# Calculated volume per atom and density for crystals of two elements

The table lists the volume per atom and density of 10 crystals of two elements, calculated with SOGGA in GPAW. The mean atomic mass is not a calculated result but follows directly from the chemical formula.

| crystal | mean atomic mass (u) | volume per atom (Å³) | density (g/cm³) |
|---|---|---|---|
| SiO2 (I-42d) | 20.03 | 15.21 | 2.2 |
| MgB2 (P6/mmm) | 15.31 | 9.45 | 2.7 |
| CdS (wurtzite) | 72.23 | 24.60 | 4.9 |
| SnSe2 (CdI2 type) | 92.22 | 26.11 | 5.9 |
| GaN (P6_3mc) | 41.87 | 11.10 | 6.3 |
| MoSe2 (P6_3/mmc) | 84.63 | 20.02 | 7.0 |
| TaS2 (CdI2 type) | 81.69 | 18.54 | 7.3 |
| MoP (WC type) | 63.46 | 14.14 | 7.5 |
| MoTe2 (P6_3/mmc) | 117.05 | 24.44 | 8.0 |
| HfTe2 (CdI2 type) | 144.56 | 28.90 | 8.3 |

The density is highest for HfTe2 (8.3 g/cm³) and lowest for SiO2 (2.2 g/cm³). The mean atomic mass mostly increases together with the density. The trend does not hold for MoP and SnSe2. Although the density of MoP is higher (7.5 g/cm³ compared with 5.9 g/cm³), its mean atomic mass is lower, at 63.46 u against 92.22 u. Despite its heavier atoms, SnSe2 has the lower density. Its volume per atom is 26.11 Å³, compared with 14.14 Å³ for MoP. Crystals that contain molybdenum, 3 in number, have a mean density of 7.5 g/cm³, whereas the others have one of 5.4 g/cm³.